This table covers 7 crystals that contain silver. It gives their bulk modulus, c-axis lattice thermal conductivity at 300 K and longitudinal speed of sound, calculated with PET-OMAD-S. The program was UPET 0.3.1.

| crystal | bulk modulus (GPa) | c-axis lattice thermal conductivity at 300 K (W/(m K)) | longitudinal speed of sound (km/s) |
|---|---|---|---|
| TlCd2AgSe4 | 49 | 3.7 | 3.34 |
| InCd2AgSe4 | 51 | 3.2 | 3.53 |
| CdAg2GeSe4 | 54 | 0.6 | 3.55 |
| GaCd2AgSe4 | 53 | 2.7 | 3.66 |
| AlCd2AgSe4 | 54 | 2.5 | 3.77 |
| Mg2AlAgSe4 | 52 | 2.5 | 4.20 |
| MgAg2SnS4 | 57 | 1.3 | 4.29 |

- TlCd2AgSe4 has the highest c-axis lattice thermal conductivity at 300 K in the table, 3.7 W/(m K). CdAg2GeSe4 has the lowest c-axis lattice thermal conductivity at 300 K, 0.6 W/(m K).
- As a rule, the c-axis lattice thermal conductivity at 300 K is lower where the bulk modulus is higher. The rule is not strict.
- An exception: GaCd2AgSe4 has a higher bulk modulus than Mg2AlAgSe4 (53 GPa against 52 GPa). Its c-axis lattice thermal conductivity at 300 K is higher all the same (2.7 W/(m K) against 2.5 W/(m K)).
- The c-axis lattice thermal conductivity at 300 K increases step by step in AlCd2AgSe4 2.5 W/(m K), GaCd2AgSe4 2.7 W/(m K), InCd2AgSe4 3.2 W/(m K), TlCd2AgSe4 3.7 W/(m K). Only one element changes, down the group.